### The formation energy and band gap of crystals of space group R-3m that contain fluorine

In the table below are the formation energy and band gap of 11 crystals of space group R-3m that contain fluorine. These values were not taken from elsewhere but calculated by us with WC in SIESTA.

| crystal | formation energy (eV/atom) | band gap (eV) |
|---|---|---|
| Au2O3F | -0.035 | 0.000 |
| LiAg4F5 | -1.353 | 0.000 |
| LiIn4F5 | -1.808 | 0.000 |
| LuTeF | -2.487 | 0.206 |
| Rb4LiF5 | -2.759 | 5.661 |
| BaPbF6 | -2.766 | 2.419 |
| K4LiF5 | -2.813 | 6.180 |
| Na4LiF5 | -2.824 | 6.372 |
| LuSF | -3.031 | 2.053 |
| CaPbF4 | -3.370 | 4.590 |
| LaOF | -4.007 | 4.260 |

Along Na4LiF5 6.372 eV, K4LiF5 6.180 eV, Rb4LiF5 5.661 eV, where only one element is replaced by the next one down its group, each step brings a drop in the band gap. As the band gap becomes larger, the formation energy generally becomes lower, though a few crystals may depart from this pattern. Against this trend, Rb4LiF5 combines a larger band gap than LuSF (5.661 eV versus 2.053 eV) with a formation energy that is higher (-2.759 eV/atom versus -3.031 eV/atom). K4LiF5 and LaOF form a further exception: K4LiF5 has the larger band gap of the two (6.180 eV against 4.260 eV), yet its formation energy of -2.813 eV/atom is higher than the -4.007 eV/atom of LaOF.